A table of mean nearest-neighbour distance and band gap for sheets that contain oxygen

Here we look at 11 sheets that contain oxygen. Their mean nearest-neighbour distance and band gap, given in the table, come from calculations with AM05 carried out in SIESTA.

\begin{tabular}{lrr}
\hline
crystal & mean nearest-neighbour distance (Å) & band gap (eV) \\
\hline
ZrSnO4 & 2.112 & 2.459 \\
Hg2WO4 & 1.940 & 2.340 \\
Hg2MoO4 & 1.916 & 2.335 \\
ZnPbO2 & 2.096 & 2.084 \\
Zn4Ge3PbO8 & 2.025 & 1.935 \\
VClO & 2.086 & 0.000 \\
Mn2GeO2 & 1.885 & 0.000 \\
Mo2GeO2 & 1.991 & 0.000 \\
CoClO & 1.993 & 0.000 \\
Ta2GeO2 & 2.063 & 0.000 \\
TiClO & 2.133 & 0.000 \\
\hline
\end{tabular}

Of all the crystals in the table, TiClO has the largest mean nearest-neighbour distance, 2.133 Å, and Mn2GeO2 the smallest, 1.885 Å. If we compare the mean nearest-neighbour distance with the band gap, no clear pattern emerges from these crystals.